### Crystals of 5 elements, with calculated volume per atom, minimum direct gap and formation energy

Listed below are 10 crystals of 5 elements together with their volume per atom, minimum direct gap and formation energy. The values come from PBE+D3(BJ) calculations performed in VASP.

| crystal | structure | volume per atom (Å³) | minimum direct gap (eV) | formation energy (eV/atom) |
|---|---|---|---|---|
| Bi2Sb2TeSe3S2 | Pm | 27.271 | 0.2 | -0.3184 |
| Bi2Sb2Te4SeS | Cm | 30.142 | 0.3 | -0.2280 |
| AlGaIn2Se3S | P3m1 | 26.026 | 0.6 | -0.5370 |
| W3MoTe3Se4S | Pm | 21.168 | 0.8 | -0.4340 |
| CsRbInAgCl6 | F-43m | 28.542 | 0.9 | -1.4968 |
| Sb4TeSeS2I4 | Pm | 30.765 | 1.1 | -0.4720 |
| Zr2TiSnN4Cl4 | Fmm2 | 18.921 | 1.3 | -1.3699 |
| ZrHf2TiBr4N4 | Fmm2 | 20.392 | 1.4 | -1.7344 |
| KYScTaO6 | P4mm | 13.046 | 2.5 | -3.0974 |
| KYTaInO6 | P4mm | 13.542 | 2.7 | -2.5594 |

There is a general tendency for the volume per atom to increase along with the formation energy, with some departures from it. W3MoTe3Se4S and CsRbInAgCl6 run counter to this tendency. W3MoTe3Se4S has the higher formation energy of the two, -0.4340 eV/atom against -1.4968 eV/atom, but a smaller volume per atom, 21.168 Å³ against 28.542 Å³. Another exception concerns Bi2Sb2TeSe3S2 and Sb4TeSeS2I4. Although the formation energy of Bi2Sb2TeSe3S2 (-0.3184 eV/atom) is higher than that of Sb4TeSeS2I4 (-0.4720 eV/atom), the volume per atom of Bi2Sb2TeSe3S2 (27.271 Å³) is smaller than that of Sb4TeSeS2I4 (30.765 Å³). For the 3 entries that contain antimony, the volume per atom averages 29.393 Å³. The corresponding mean for the other entries is 20.234 Å³.